Calculations with PBE in VASP gave the defect formation energy and maximum shift of a host atom of 8 antimony interstitials, which are listed in the table.

| crystal | crystal structure | defect | defect formation energy (eV) | max. shift of a host atom (Å) |
|---|---|---|---|---|
| Al3In2Sb5 | R3m | Sb interstitial, cell of 31 atoms | 2.45 | 1.42 |
| AlSb | Cmc2_1 | Sb interstitial, +1.2% biaxial strain in the (11-20) plane, cell of 33 atoms | 2.64 | 1.61 |
| Ga2SbAs | P-4m2 | Sb interstitial, cell of 33 atoms | 2.84 | 1.51 |
| Ga3Sb2As | P3m1 | Sb interstitial, cell of 25 atoms | 2.88 | 1.92 |
| Al3In2SbAs4 | R3m | Sb interstitial, cell of 31 atoms | 3.27 | 1.62 |
| RuSb2 | Pnnm | Sb interstitial, cell of 25 atoms | 4.55 | 1.19 |
| LaSb | rock salt | Sb interstitial, cell of 33 atoms | 5.20 | 0.29 |
| B3SbP2 | P3m1 | Sb interstitial, cell of 25 atoms | 7.45 | 1.94 |

The largest maximum shift of a host atom in the table belonged to the Sb interstitial in B3SbP2 (1.94 Å), the smallest to the Sb interstitial in LaSb (0.29 Å). No clear connection between the defect formation energy and the maximum shift of a host atom appeared in these data. All defects were treated as neutral. Their energies refer to atoms exchanged with the pure elements.